### Computed density and mean nearest-neighbour distance for crystals that contain magnesium

For 14 crystals that contain magnesium, the density and mean nearest-neighbour distance were calculated with SevenNet-0+D3(BJ) using SevenNet, and the results are given in the table. It should be kept in mind that the mean atomic mass follows from the formula and is not a calculated result.

```
crystal     structure  mean atomic mass (u)  density (g/cm³)  mean nearest-neighbour distance (Å)
MgPbO2           P4mm                    66             6.45                                 2.10
MgZn2O3         P-3m1                    34             5.77                                 2.13
MgSnN2            R3m                    43             5.03                                 2.05
Mg2Zn3CdO6         Cm                    38             4.91                                 2.00
MgCdTe2           R3m                    98             4.81                                 2.78
MgMnTe2         P-4m2                    84             4.36                                 2.73
MgZnO2          P-4m2                    30             4.18                                 1.98
Mg5ZnO6          C2/m                    24             4.16                                 2.10
MgSiN2           R-3m                    20             4.00                                 1.98
MgBr2       CdI2 type                    61             3.80                                 2.68
MgZn2S3        C222_1                    42             3.40                                 2.35
Mg6SiGe2         Immm                    35             2.82                                 2.72
Mg2H2O3         P-3m1                    14             2.73                                 1.45
MgAl2S4          R-3m                    30             2.41                                 2.26
```

Values of the mean nearest-neighbour distance range from 1.45 Å for Mg2H2O3 to 2.78 Å for MgCdTe2. Crystals with a larger mean nearest-neighbour distance tend to have a higher mean atomic mass as well. The tendency does not hold for Mg6SiGe2 and MgPbO2. With a mean nearest-neighbour distance of 2.72 Å, Mg6SiGe2 exceeds MgPbO2 (2.10 Å), but its mean atomic mass, 35 u, is lower than that of MgPbO2, 66 u. The crystals MgMnTe2 and Mg6SiGe2 have nearly the same mean nearest-neighbour distance (2.73 Å and 2.72 Å) but clearly different mean atomic masses (84 u and 35 u).